Computed effective hole mass, volume per atom and band gap of selected crystals of space group Pnma

The effective hole mass, volume per atom and band gap in this table were calculated for 8 crystals of space group Pnma with PBE. The calculations were run in the unnamed plane-wave code.

```
crystal	hole mass (mₑ)	volume per atom (Å³)	band gap (eV)
SrCaSn	0.4	35.36	0.32
SrCaGe	0.4	31.01	0.46
SrHgO2	0.6	16.38	0.49
SrF2	2.3	15.36	7.00
CaF2	2.3	12.93	7.47
LiMnAsO4	2.2	11.97	0.71
CaH2	1.8	11.88	3.01
FeHO2	1.4	8.82	0.47
```

The band gap and the effective hole mass tend to rise together: a larger band gap usually comes with a larger effective hole mass. SrHgO2 goes against this trend. Its band gap is larger than that of FeHO2, 0.49 eV against 0.47 eV. Yet its effective hole mass is smaller, 0.6 mₑ against 1.4 mₑ. The 4 crystals that contain strontium have a mean effective hole mass of 0.9 mₑ, and the others one of 1.9 mₑ.